Calculated defect formation energy, outward shift of the neighbours and maximum shift of a host atom are given for 12 point defects in crystals that contain tellurium. The calculations used PBE and were run in the unnamed plane-wave code.

| crystal | crystal structure | defect | defect formation energy (eV) | mean outward shift of neighbours (Å) | max. shift of a host atom (Å) |
|---|---|---|---|---|---|
| Zn5TeSe3S | Imm2 | Se vacancy (site 2 of 3), cell of 29 atoms | 3.471 | −0.1 | 0.77 |
| Zn2TeSe | P3m1 | Te vacancy, cell of 35 atoms | 2.629 | −0.3 | 0.72 |
| InBTeF4 | F-43m | In vacancy, cell of 27 atoms | 2.594 | 0.0 | 0.19 |
| Ga2TeSe | – | Ga vacancy (next to 1 Ga and 3 Se), sheet, cell of 63 atoms | 2.438 | −0.6 | 1.55 |
| Zn4Cd4Te7S | Cm | Zn vacancy (site 2 of 4), cell of 31 atoms | 2.053 | 0.0 | 0.26 |
| Ga2Te2S | Cc | Ga vacancy (next to 2 S and 2 Te), cell of 39 atoms | 2.048 | −0.2 | 1.36 |
| Bi3SbTe6 | – | Te-on-Bi antisite (site 2 of 3), sheet, cell of 20 atoms | 1.284 | 0.1 | 0.31 |
| Ge3SnTe2Se2 | Pm | Ge vacancy (site 1 of 3), cell of 31 atoms | 0.670 | 0.2 | 0.23 |
| Ge2TeSe2S | – | Te-on-S antisite, sheet, cell of 36 atoms | 0.503 | 0.1 | 0.14 |
| Au2BiSbTe4 | P1 | Au vacancy (site 1 of 2), cell of 31 atoms | 0.324 | 0.2 | 0.21 |
| FePTe3 | – | P-on-Te antisite, sheet, cell of 30 atoms | −0.023 | −0.1 | 0.16 |
| Cd2TeSe | R3m | Se-on-Te antisite, −1.2% biaxial strain in the (0001) plane, cell of 28 atoms | −0.421 | −0.1 | 0.13 |

The maximum shift of a host atom and the defect formation energy broadly rise together: a larger maximum shift of a host atom usually comes with a higher defect formation energy. A counterexample is the Te-on-Bi antisite in Bi3SbTe6 against the In vacancy in InBTeF4: its maximum shift of a host atom is larger (0.31 Å against 0.19 Å), but its defect formation energy of 1.284 eV is lower than the 2.594 eV of the In vacancy in InBTeF4. Of the crystals listed, the Ga vacancy in Ga2TeSe has the largest maximum shift of a host atom, at 1.55 Å, and the Se-on-Te antisite in Cd2TeSe the smallest, at 0.13 Å.